GPAW 26.7.0 was used with HSE06@PBE to calculate ionisation energy and minimum direct gap. The calculations cover 15 films with (010) faces. The table below gives the results. Structure relaxation was done in a separate step with PBEsol.

| crystal | crystal structure | film | ionisation energy (eV) | minimum direct gap (eV) |
|---|---|---|---|---|
| GeSnTe2(010) | Cm | 6.4 Å | 4.6 | 0.83 |
| PtI2(010) | P2_1/c | 12.8 Å | 6.0 | 1.10 |
| Ge3Sn3Te3SeS2(010) | Cm | 12.4 Å | 4.9 | 1.11 |
| Si2Sn(010) | Imm2 | 12.3 Å, H-capped | 4.7 | 1.16 |
| Ge3Te2S(010) | Cm | 4.0 Å | 4.9 | 1.29 |
| Ga2InP3(010) | Imm2 | 5.9 Å | 5.8 | 1.53 |
| Cd2SnO4(010) | Pbam | 5.0 Å | 6.9 | 2.23 |
| GaAgTeSe(010) | Cc | 4.3 Å | 6.3 | 2.94 |
| HfO2(010) | P2_1/c | 10.4 Å | 4.8 | 3.29 |
| K4C4S3N4O(010) | – | 13 Å, O at the surface | 6.4 | 5.33 |
| LaTaO4(010) | Cmc2_1 | 7.3 Å | 7.6 | 5.36 |
| Li2TaNbO6(010) | Amm2 | 13.1 Å | 8.9 | 5.40 |
| AlHO2(010) | Pnma | 7.1 Å | 7.9 | 5.70 |
| PbF2(010) | Pnma | 7.7 Å | 7.6 | 5.71 |
| ZrHfO4(010) | P2_1/c | 9.7 Å | 8.9 | 6.06 |

The minimum direct gap ranges from 0.83 eV for GeSnTe2(010) to 6.06 eV for ZrHfO4(010). Crystals with a higher ionisation energy mostly have a larger minimum direct gap as well. The tendency does not hold for every pair. For PtI2(010), the ionisation energy is higher than for HfO2(010) (6.0 eV and 4.8 eV), but the minimum direct gap is smaller (1.10 eV and 3.29 eV). The ionisation energy is almost equal for GaAgTeSe(010) (6.3 eV) and K4C4S3N4O(010) (6.4 eV). The minimum direct gap, however, is 2.94 eV for the first and 5.33 eV for the second.